Below are the band gap and ionisation energy of 18 films with (11-20) faces. None of these numbers comes from experiment. They were all calculated in the unnamed code at the r2SCAN level. Before these calculations, each structure was relaxed with PBEsol.

```
crystal,crystal structure,film,band gap (eV),ionisation energy (eV)
Ga4InAs5(11-20),R3m,4.1 Å,1.8,5.43
Al3Ga2SbAs4(11-20),R3m,4.1 Å,1.9,5.59
In2AsN(11-20),R3m,5.8 Å,0.4,4.99
SiGe2C(11-20),P3m1,8.8 Å,0.1,4.64
In5As3N2(11-20),R3m,7.9 Å,0.6,5.11
Ga3SbAsP(11-20),P3m1,4.1 Å,1.7,5.40
Mg3ZnO4(11-20),R-3m,4.5 Å,1.2,4.42
Ge3Sn(11-20),P3m1,"4.2 Å, H-capped",2.8,5.52
Cd2H2BrClO2(11-20),P3m1,5.5 Å,3.2,7.18
GaInSb2(11-20),P3m1,4.5 Å,1.5,5.24
GaAlAs2(11-20),R3m,18.0 Å,1.2,5.38
ZnHgTeSe(11-20),R3m,6.5 Å,1.3,5.48
LaCoO3(11-20),R-3c,8.1 Å,0.3,5.28
NaCoO2(11-20),R-3m,7.2 Å,0.4,3.50
Zn4Se3S(11-20),R3m,3.9 Å,3.0,6.08
Sc3InN4(11-20),R-3m,6.4 Å,1.2,4.09
GaIn2Sb3(11-20),P3m1,9.0 Å,0.9,4.77
ScZn2Te3H(11-20),P-6m2,7.8 Å,1.0,5.45
```

Which crystal has the highest ionisation energy? It is Cd2H2BrClO2(11-20), at 7.18 eV. The lowest belongs to NaCoO2(11-20), at 3.50 eV. The band gap and the ionisation energy tend to rise together in this table. A crystal with a larger band gap will most often have a higher ionisation energy. A few may break the pattern. The trend does not hold for every pair. Compare Sc3InN4(11-20) with LaCoO3(11-20). The band gap of Sc3InN4(11-20) is 1.2 eV, that of LaCoO3(11-20) is 0.3 eV. But the ionisation energy of Sc3InN4(11-20) is lower, at 4.09 eV against 5.28 eV.